Listed below are 9 crystals that contain manganese. Their volume per atom and maximum atomic spin moment were calculated in SIESTA with vdW-DF-C09. Mean atomic mass follows from the formula, not from the calculations.

```json
[
  {"crystal": "MnHg2Sn2 (Fmmm)", "volume per atom (Å³)": 22.2, "mean atomic mass (u)": 139, "max. spin moment of an atom (μB)": 1.1},
  {"crystal": "TiMnRh2 (Heusler)", "volume per atom (Å³)": 14.0, "mean atomic mass (u)": 77, "max. spin moment of an atom (μB)": 3.6},
  {"crystal": "Cs2MnTlCl6 (Fm-3m)", "volume per atom (Å³)": 28.7, "mean atomic mass (u)": 74, "max. spin moment of an atom (μB)": 3.8},
  {"crystal": "MnBr2 (rutile)", "volume per atom (Å³)": 25.5, "mean atomic mass (u)": 72, "max. spin moment of an atom (μB)": 4.5},
  {"crystal": "MnNi (Amm2)", "volume per atom (Å³)": 10.6, "mean atomic mass (u)": 57, "max. spin moment of an atom (μB)": 1.9},
  {"crystal": "MnSnS3 (R3m)", "volume per atom (Å³)": 19.5, "mean atomic mass (u)": 54, "max. spin moment of an atom (μB)": 2.8},
  {"crystal": "MnAlCo2 (Heusler)", "volume per atom (Å³)": 11.3, "mean atomic mass (u)": 50, "max. spin moment of an atom (μB)": 2.5},
  {"crystal": "MgMn2O4 (Cmcm)", "volume per atom (Å³)": 9.5, "mean atomic mass (u)": 28, "max. spin moment of an atom (μB)": 3.4},
  {"crystal": "VMnB2O6 (R-3)", "volume per atom (Å³)": 8.9, "mean atomic mass (u)": 22, "max. spin moment of an atom (μB)": 4.1}
]
```

Where volume per atom is larger, mean atomic mass is mostly higher as well. For Cs2MnTlCl6 the volume per atom is larger than for MnHg2Sn2 (28.7 Å³, 22.2 Å³), but the mean atomic mass is lower (74 u, 139 u). The largest volume per atom belongs to Cs2MnTlCl6 at 28.7 Å³, the smallest volume per atom to VMnB2O6 at 8.9 Å³.